## Values of band gap and ionisation energy in films that contain germanium

Below are calculated band gap and ionisation energy for 8 films that contain germanium. The values come from LDA calculations run in GPAW. The structures used here come from an earlier relaxation with r2SCAN.

| crystal | crystal structure | film | band gap (eV) | ionisation energy (eV) |
|---|---|---|---|---|
| ZrGeO4(001) | I4_1/a | 7.9 Å | 3.7 | 7.811 |
| Al2SiGeO7(010) | Cm | 11.8 Å | 2.8 | 7.252 |
| MgGeO2(001) | Pnma | 5.0 Å | 2.9 | 6.181 |
| GeSnSeS(11-20) | R3m | 8.0 Å | 0.9 | 4.952 |
| GeSn2Te2Se(11-20) | P3m1 | 8.5 Å | 0.8 | 4.896 |
| GeSn(10-10) | wurtzite | 7.5 Å, H-capped | 0.7 | 4.639 |
| SiGe(110) | zinc blende | 21.8 Å, H-capped | 0.8 | 4.367 |
| SiGe5(010) | Imm2 | 12.1 Å, H-capped | 0.7 | 4.319 |

Of all entries, the ionisation energy is highest for ZrGeO4(001), at 7.811 eV, and lowest for SiGe5(010), at 4.319 eV. The ionisation energy follows the band gap in most cases: a larger band gap, a higher ionisation energy. Compare MgGeO2(001) and Al2SiGeO7(010): band gap 2.9 eV and 2.8 eV, ionisation energy 6.181 eV and 7.252 eV. Despite the larger band gap, MgGeO2(001) has the lower ionisation energy. Crystals that contain oxygen, 3 in total, average 7.081 eV in ionisation energy. The remaining crystals average 4.635 eV.